**Films that contain indium compared by mean nearest-neighbour distance and electron affinity**

Calculations with PBEsol, run in VASP 6.6.1, supplied the mean nearest-neighbour distance and electron affinity of the 8 films that contain indium collected in the table below.

| crystal | crystal structure | film | mean nearest-neighbour distance (Å) | electron affinity (eV) |
|---|---|---|---|---|
| InTe(010) | C2/m | 8.8 Å | 2.8374 | 4.483 |
| In5Sb2As3(100) | I-4m2 | 4.4 Å | 2.6523 | 3.835 |
| InAs(110) | zinc blende | 10.9 Å | 2.6243 | 4.240 |
| GaInSbAs(11-20) | P3m1 | 8.6 Å | 2.5564 | 3.867 |
| GaIn2As2P(11-20) | P3m1 | 6.2 Å | 2.4910 | 4.677 |
| Ga3In3As5P(100) | – | 12 Å, P at the surface | 2.4527 | 4.172 |
| Ga2InP3(100) | I-4m2 | 7.9 Å | 2.3711 | 4.177 |
| Al2GaInN4(010) | Cm | 8.1 Å | 1.8920 | 4.085 |

Comparing the mean nearest-neighbour distance with the electron affinity reveals no obvious pattern among these crystals. The largest mean nearest-neighbour distance in the table belongs to InTe(010), at 2.8374 Å, while Al2GaInN4(010) sits at the other end with 1.8920 Å.